Calculated surface energy and mean nearest-neighbour distance of films with (100) faces

Given below: surface energy and mean nearest-neighbour distance of 12 films with (100) faces. All values were calculated with EAM, using LAMMPS 22 Jul 2025.

\begin{tabular}{lrrrr}
\hline
crystal & crystal structure & film & surface energy (J/m²) & mean nearest-neighbour distance (Å) \\
\hline
AlAg(100) & P2/m & 8.6 Å & 1.115 & 2.80 \\
CoNiCu(100) & C2/m & 6.1 Å & 1.915 & 2.51 \\
CuAu2Pt3(100) & C2/m & 12.9 Å & 1.877 & 2.66 \\
Fe2Co(100) & Fmmm & 7.0 Å & 1.892 & 2.44 \\
TiTa(100) & Cmmm & 4.9 Å & 1.923 & 2.78 \\
Al4CuPt(100) & I422 & 12.3 Å & 1.252 & 2.60 \\
Fe4Ni(100) & C2/m & 11.5 Å & 1.927 & 2.42 \\
Cu2Pt(100) & I4/mmm & 5.5 Å & 2.333 & 2.51 \\
Ni3Pd2(100) & C2/m & 3.7 Å & 1.816 & 2.52 \\
Al5Ni(100) & Cmmm & 7.8 Å & 1.117 & 2.60 \\
ZrAl3(100) & I4/mmm & 5.9 Å & 1.034 & 2.89 \\
TaNi3(100) & Pmmn & 4.2 Å & 2.084 & 2.49 \\
\hline
\end{tabular}

In most cases, the crystal with the higher surface energy has the smaller mean nearest-neighbour distance. This does not hold for TiTa(100) and Ni3Pd2(100). The surface energy of TiTa(100), 1.923 J/m², exceeds the 1.816 J/m² of Ni3Pd2(100), but the mean nearest-neighbour distance of TiTa(100) is larger: 2.78 Å against 2.52 Å. The tendency fails for Cu2Pt(100) and Fe2Co(100) too: with 2.333 J/m² against 1.892 J/m², Cu2Pt(100) has the higher surface energy, but with 2.51 Å against 2.44 Å, its mean nearest-neighbour distance is larger than that of Fe2Co(100).